For 14 crystals of space group R-3m that contain oxygen, the table gives the formation energy, volume per atom and net spin moment per atom as calculated with PBE+U. The calculations were run in VASP. The mean atomic mass needs no calculation of this kind, since it follows from the formula of each crystal.

```json
[
  {"crystal": "BaSr2V2O8", "formation energy (eV/atom)": -3.030, "mean atomic mass (u)": 41.73, "volume per atom (Å³)": 15.16, "net moment per atom (μB)": 0.00},
  {"crystal": "Li5MnCr4O10", "formation energy (eV/atom)": -2.336, "mean atomic mass (u)": 22.88, "volume per atom (Å³)": 9.31, "net moment per atom (μB)": 0.80},
  {"crystal": "V3Mn3O8", "formation energy (eV/atom)": -2.317, "mean atomic mass (u)": 31.83, "volume per atom (Å³)": 11.76, "net moment per atom (μB)": 1.43},
  {"crystal": "Li2Cr3BiO8", "formation energy (eV/atom)": -2.148, "mean atomic mass (u)": 36.20, "volume per atom (Å³)": 11.59, "net moment per atom (μB)": 0.00},
  {"crystal": "Li4Ni3WO8", "formation energy (eV/atom)": -1.891, "mean atomic mass (u)": 32.23, "volume per atom (Å³)": 9.45, "net moment per atom (μB)": 0.38},
  {"crystal": "Li2TaNi3O8", "formation energy (eV/atom)": -1.848, "mean atomic mass (u)": 35.64, "volume per atom (Å³)": 10.60, "net moment per atom (μB)": 0.21},
  {"crystal": "Li4CrNi3O8", "formation energy (eV/atom)": -1.752, "mean atomic mass (u)": 23.99, "volume per atom (Å³)": 8.82, "net moment per atom (μB)": 0.38},
  {"crystal": "NbCo5O8", "formation energy (eV/atom)": -1.733, "mean atomic mass (u)": 36.83, "volume per atom (Å³)": 11.19, "net moment per atom (μB)": 0.14},
  {"crystal": "Li3Ni3TeO8", "formation energy (eV/atom)": -1.657, "mean atomic mass (u)": 30.17, "volume per atom (Å³)": 10.24, "net moment per atom (μB)": 0.33},
  {"crystal": "Mn3NiCu2O8", "formation energy (eV/atom)": -1.561, "mean atomic mass (u)": 34.19, "volume per atom (Å³)": 10.67, "net moment per atom (μB)": 0.79},
  {"crystal": "Na2NiSe2O6", "formation energy (eV/atom)": -1.548, "mean atomic mass (u)": 32.60, "volume per atom (Å³)": 13.60, "net moment per atom (μB)": 0.00},
  {"crystal": "Co2Re2O7", "formation energy (eV/atom)": -1.533, "mean atomic mass (u)": 54.75, "volume per atom (Å³)": 11.62, "net moment per atom (μB)": 0.07},
  {"crystal": "Co3Cu4SbO8", "formation energy (eV/atom)": -1.226, "mean atomic mass (u)": 42.55, "volume per atom (Å³)": 12.17, "net moment per atom (μB)": 0.17},
  {"crystal": "NiAg2Se2O6", "formation energy (eV/atom)": -0.979, "mean atomic mass (u)": 48.03, "volume per atom (Å³)": 13.67, "net moment per atom (μB)": 0.00}
]
```

- Compare V3Mn3O8 and Li4Ni3WO8. Their mean atomic masses are 31.83 u and 32.23 u, nearly equal, but their net spin moments per atom are 1.43 μB and 0.38 μB.
- Looking down the columns, the crystals with the higher mean atomic mass usually have the smaller net spin moment per atom.
- Co3Cu4SbO8 and Na2NiSe2O6 go against this. The mean atomic mass of Co3Cu4SbO8 is higher (42.55 u against 32.60 u), but its net spin moment per atom is larger than that of Na2NiSe2O6 (0.17 μB against 0.00 μB).
- On average, the net spin moment per atom is 1.01 μB for the 3 crystals that contain manganese and 0.15 μB for the remaining ones.